Crystals of three elements: shear modulus and Debye temperature

Calculations with PET-MAD-S 1.6 in UPET give the shear modulus and Debye temperature for the 14 crystals of three elements in the table below. Unlike the other columns, the mean atomic mass needs no calculation of this kind, since the formula alone fixes it.

| crystal | shear modulus (GPa) | elastic Debye temperature (K) | mean atomic mass (u) |
|---|---|---|---|
| AlGa2As3 (I-4m2) | 40 | 338.7 | 65.20 |
| GaCu6Sn (Pmm2) | 47 | 323.5 | 71.21 |
| YPd2Si2 (I4/mmm) | 57 | 368.8 | 71.58 |
| Ca2MgF6 (P-3m1) | 36 | 476.8 | 24.27 |
| Tl3SbTe3 (R3m) | 5 | 84.9 | 159.67 |
| Ge3SnF8 (C2) | 7 | 167.0 | 40.72 |
| HfGeN2 (P4/mmm) | 111 | 488.9 | 69.78 |
| LaAl3C3 (P6_3/mmc) | 114 | 694.0 | 36.56 |
| K2ClF (P4/mmm) | 14 | 282.5 | 33.16 |
| Ga5AsN4 (Cm) | 86 | 527.0 | 47.96 |
| Ga3In2Sb5 (R3m) | 25 | 222.6 | 104.76 |
| Mg4SiGe (P4/nmm) | 48 | 508.7 | 32.99 |
| TaNbN (P4/nmm) | 118 | 438.1 | 95.95 |
| NbMoN2 (P-31m) | 182 | 695.0 | 54.22 |

Crystals with a higher shear modulus mostly have a higher Debye temperature as well. TaNbN and Ga5AsN4 go against the tendency. Although the shear modulus of TaNbN is higher (118 GPa versus 86 GPa), its Debye temperature is lower than that of Ga5AsN4 (438.1 K versus 527.0 K).

A further exception is found for GaCu6Sn and Ca2MgF6. The shear modulus of GaCu6Sn is higher (47 GPa against 36 GPa), but its Debye temperature of 323.5 K is lower than the 476.8 K of Ca2MgF6. The Debye temperature is highest for NbMoN2, at 695.0 K, and lowest for Tl3SbTe3, at 84.9 K. If we take the 4 crystals that contain nitrogen, their Debye temperature averages 537.2 K. For the rest of the table the average is 346.8 K.